The table lists the volume per atom and density of 16 elemental crystals. All values were calculated with PBE in the unnamed plane-wave code.

```
crystal      volume per atom (Å³)  density (g/cm³)
Ag (P-3m1)                  17.87            10.02
Pt (I4/mmm)                 15.86            20.43
B (Ccce)                     6.79             2.64
O (P2/c)                    10.89             2.44
P (Pmma)                    14.62             3.52
Mg (Fm-3m)                  28.18             1.43
Ba (P4/mmm)                 60.78             3.75
Ga (I-43d)                  18.95             6.11
Se (Pm-3n)                  20.79             6.31
P (P6_122)                  24.41             2.11
As (P1)                     27.08             4.59
H (P2_1/m)                   3.08             0.54
K (Cmcm)                    77.09             0.84
S (Ia-3d)                   20.27             2.63
Pt (Fd-3m)                  16.72            19.37
C (P6_122)                   6.22             3.21
```

Knowing the volume per atom of a crystal here says little about its density. Mean atomic mass over volume per atom gives the density. The masses are in u and the volumes in Å³. A factor of 1.6605 turns this ratio into g/cm³. The volume per atom ranges from 3.08 Å³ for H to 77.09 Å³ for K.